This table collects 19 crystals that contain palladium. Their volume per atom and maximum atomic spin moment were calculated with Quantum ESPRESSO at the PBE level.

```
crystal       structure  volume per atom (Å³)  max. spin moment of an atom (μB)
CoNi2Pd           F-43m                  12.3                               2.1
MnCoPd2            Pmmm                  14.1                               3.7
FePd          CsCl type                  14.2                               3.2
Ni3Pd          P6_3/mmc                  12.1                               0.7
MnPd          CsCl type                  15.2                               4.0
Fe2Pd              Fmmm                  13.3                               2.9
FeCo3Ni3Pd         P4mm                  11.6                               2.8
FePd               R-3m                  14.0                               3.0
MnFePd2           I-4m2                  14.3                               3.7
FePdAs            P-62m                  15.3                               2.8
MnFePd5Pt          Pmmm                  14.9                               3.9
Fe2CoPd          P4/mmm                  12.7                               2.9
Fe3CoNi5Pd3        Pmm2                  12.4                               3.1
Co3Pd             P-6m2                  12.2                               1.9
FePd3        Cu3Au type                  14.7                               3.4
Mn2FePd9         P4/mmm                  15.0                               3.9
CoPd             P4/mmm                  13.4                               2.0
Co3Pd              R-3m                  12.2                               1.9
MnPd6O8           Fm-3m                  12.1                               2.5
```

On the whole, maximum atomic spin moment and volume per atom rise together here: a larger maximum atomic spin moment usually comes with a larger volume per atom. An example that goes the other way: the maximum atomic spin moment of MnCoPd2 (3.7 μB) is larger than that of FePdAs (2.8 μB), and still MnCoPd2 has a smaller volume per atom, 14.1 Å³ compared with 15.3 Å³.

The same happens with FeCo3Ni3Pd and Co3Pd (P-6m2). Although FeCo3Ni3Pd has a larger maximum atomic spin moment than Co3Pd (P-6m2) (2.8 μB versus 1.9 μB), its volume per atom of 11.6 Å³ is smaller than that of Co3Pd (P-6m2), which is 12.2 Å³. Of all entries, Ni3Pd has the smallest maximum atomic spin moment and MnPd the largest, at 0.7 μB and 4.0 μB respectively. As is usual for PBE, volumes are likely slightly too large and densities slightly too low. The calculations do not tell us which of these crystals can be made, and a few of them have only been studied on paper.